This table gives calculated volume per atom, density of states near the Fermi level, lattice parameter c and density for 9 crystals of space group I4/mmm. The method is MS0, and the program is VASP.

| crystal | volume per atom (Å³) | DOS within 0.2 eV of the Fermi level (states/eV per atom) | c (Å) | density (g/cm³) |
|---|---|---|---|---|
| WSi2 | 13.374 | 0.08 | 7.82 | 9.933 |
| HfRu2Si2 | 15.198 | 0.29 | 9.19 | 9.545 |
| HfCo2Si2 | 12.925 | 0.36 | 9.48 | 9.059 |
| HfNi2Si2 | 13.203 | 0.48 | 9.51 | 8.855 |
| HfCu2Si2 | 13.802 | 0.24 | 10.09 | 8.705 |
| GaSe | 20.414 | 0.13 | 10.53 | 6.048 |
| P2SeO2 | 12.556 | 0.12 | 10.69 | 4.574 |
| As2SeO2 | 14.171 | 0.04 | 11.11 | 6.112 |
| InSe | 25.008 | 0.09 | 11.46 | 6.434 |

The highest density belongs to WSi2 (9.933 g/cm³), the lowest density to P2SeO2 (4.574 g/cm³). Crystals with a higher density mostly have a smaller lattice parameter c. InSe and GaSe go against the tendency. With 6.434 g/cm³ against 6.048 g/cm³, the density of InSe is higher, while its lattice parameter c, 11.46 Å, is larger than that of GaSe, 10.53 Å. Among the 4 crystals that contain selenium, the mean density is 5.792 g/cm³. The other crystals give a mean of 9.219 g/cm³.